## Longitudinal speed of sound and maximum zone-centre phonon frequency without LO shift of crystals of two elements

Calculations with PET-MAD-S 1.6, performed in UPET, provide the longitudinal speed of sound and maximum zone-centre phonon frequency without LO shift of the 12 crystals of two elements tabulated below.

| crystal | structure | longitudinal speed of sound (km/s) | max. phonon at Γ, no LO shift (cm⁻¹) |
|---|---|---|---|
| In4Cu | Ccce | 2.78 | 182.01 |
| NaAu2 | cubic Laves | 3.13 | 197.73 |
| CdPd2 | cubic Laves | 3.87 | 312.60 |
| Ga2Pd | I4/mcm | 4.03 | 253.65 |
| MgAg | CsCl type | 4.12 | 205.71 |
| CdO | rock salt | 5.20 | 272.77 |
| Ta2C | CdI2 type | 5.25 | 607.98 |
| Rh7Sn | Fm-3m | 5.59 | 245.86 |
| Zn2C | Pnnm | 5.92 | 598.47 |
| V2Al | I4/mmm | 6.84 | 340.52 |
| Si9Sn | R3m | 7.09 | 503.83 |
| BAs | zinc blende | 7.45 | 675.95 |

The data suggest that maximum zone-centre phonon frequency without LO shift and longitudinal speed of sound are linked, in the sense that a higher longitudinal speed of sound is mostly found together with a higher maximum zone-centre phonon frequency without LO shift. A counterexample is provided by CdPd2 and Rh7Sn. The former has the higher maximum zone-centre phonon frequency without LO shift, 312.60 cm⁻¹ as opposed to 245.86 cm⁻¹, but the lower longitudinal speed of sound, 3.87 km/s as opposed to 5.59 km/s. The highest maximum zone-centre phonon frequency without LO shift in the table belongs to BAs (675.95 cm⁻¹), whereas the lowest maximum zone-centre phonon frequency without LO shift is found for In4Cu (182.01 cm⁻¹).